**Computed electronic permittivity, maximum zone-centre phonon frequency without LO shift, density and minimum direct gap for crystals of space group Pmmn**

Listed below are the electronic permittivity, maximum zone-centre phonon frequency without LO shift, density and minimum direct gap of 8 crystals of space group Pmmn, as calculated with PBEsol using VASP.

| crystal | electronic relative permittivity | max. phonon at Γ, no LO shift (cm⁻¹) | density (g/cm³) | minimum direct gap (eV) |
|---|---|---|---|---|
| MgZnO2 | 4.100 | 527.04 | 5.3 | 2.827 |
| MgPbS2 | 9.608 | 272.31 | 5.6 | 1.437 |
| MgCdO2 | 4.826 | 501.68 | 6.2 | 1.577 |
| NaTa3O8 | 3.901 | 990.63 | 6.7 | 3.130 |
| CdPbS2 | 12.997 | 251.77 | 7.0 | 1.391 |
| HfTiO4 | 6.732 | 738.07 | 7.8 | 2.247 |
| ZrHfO4 | 5.364 | 663.19 | 8.4 | 4.183 |
| HfSnO4 | 5.228 | 695.25 | 9.0 | 1.926 |

In general, a larger minimum direct gap is accompanied by a higher maximum zone-centre phonon frequency without LO shift. An exception to this trend is MgZnO2: its minimum direct gap is larger than that of HfSnO4 (2.827 eV vs 1.926 eV), yet its maximum zone-centre phonon frequency without LO shift is lower (527.04 cm⁻¹ vs 695.25 cm⁻¹). With 4.183 eV, ZrHfO4 has the largest minimum direct gap of all crystals in the table, whereas the minimum direct gap of CdPbS2 is smallest, at 1.391 eV.